We calculated the density and volume per atom for 7 crystals of space group P2_13 using optB88-vdW in VASP, and the results are gathered in the table. Keep in mind that the mean atomic mass is simply worked out from the formula and is not an output of the calculations.

\begin{tabular}{lrrr}
\hline
crystal & density (g/cm³) & mean atomic mass (u) & volume per atom (Å³) \\
\hline
FeSi & 6.278 & 41.97 & 11.1 \\
ZrSeO & 6.135 & 62.06 & 16.8 \\
FeGe & 8.273 & 64.24 & 12.9 \\
MoGe & 8.862 & 84.29 & 15.8 \\
RuGe & 9.695 & 86.85 & 14.9 \\
PbSeO & 8.238 & 100.72 & 20.3 \\
FePb & 11.366 & 131.52 & 19.2 \\
\hline
\end{tabular}

There is a general tendency for a larger volume per atom to go with a higher mean atomic mass. Do not expect it to hold for every pair. A case that breaks the pattern is ZrSeO. Its volume per atom of 16.8 Å³ is larger than the 14.9 Å³ of RuGe, and yet its mean atomic mass, at 62.06 u, is lower than the 86.85 u of RuGe. Of all entries, PbSeO has the largest volume per atom (20.3 Å³) and FeSi has the smallest volume per atom (11.1 Å³).